### Computed effective hole mass and effective electron mass, crystals of four elements

For 20 crystals of four elements, effective hole mass and effective electron mass were calculated with PBEsol, using SIESTA 5.4.2. The results are collected below. The geometries come from a prior relaxation with PBE. The mean atomic masses were not computed but derived from the formulas.

```
crystal,structure,mean atomic mass (u),hole mass (mₑ),electron mass (mₑ)
Ge3PbSe3S,R3m,87,0.3,0.44
MgZnCd2Se4,Pm,79,0.3,0.10
Ca4TeCI2,C2/m,69,1.9,0.50
AlGaSbP,I2_12_12_1,62,0.1,0.09
AlGa5As3P3,Pm,58,0.2,0.07
YGa2BiO6,R3,53,1.9,0.69
KZr2BiO6,Amm2,53,1.8,1.01
La2ScAlO6,P4/mmm,45,0.8,0.59
SrMgSO,R3m,40,0.6,0.29
SiGeSn2O8,Immm,39,1.4,0.20
LaYAl2O6,P-3m1,38,1.6,0.39
Zr6SiGeO16,C2,38,2.1,1.54
ScAl2InN4,P1,34,1.0,0.29
TiZnNiO4,Imma,34,1.4,1.02
Al6Ga2P7N,Cm,33,0.5,0.18
TaAlSi2O8,I-4m2,33,1.9,1.22
Na2GaCoO4,P-3m1,30,7.0,1.94
Al3GaPN3,P6_3mc,28,0.6,0.19
Y2Al5BN8,P3m1,27,0.9,0.34
YAl10InN12,P-1,27,0.6,0.51
```

- No crystal in the table exceeds the effective electron mass of Na2GaCoO4, 1.94 mₑ, and none falls below that of AlGa5As3P3, 0.07 mₑ.
- Most crystals with a larger effective hole mass also have a larger effective electron mass, with some exceptions.
- SiGeSn2O8 and YAl10InN12 go against this. SiGeSn2O8 has the larger effective hole mass (1.4 mₑ against 0.6 mₑ), yet its effective electron mass, 0.20 mₑ, is smaller than that of YAl10InN12, 0.51 mₑ.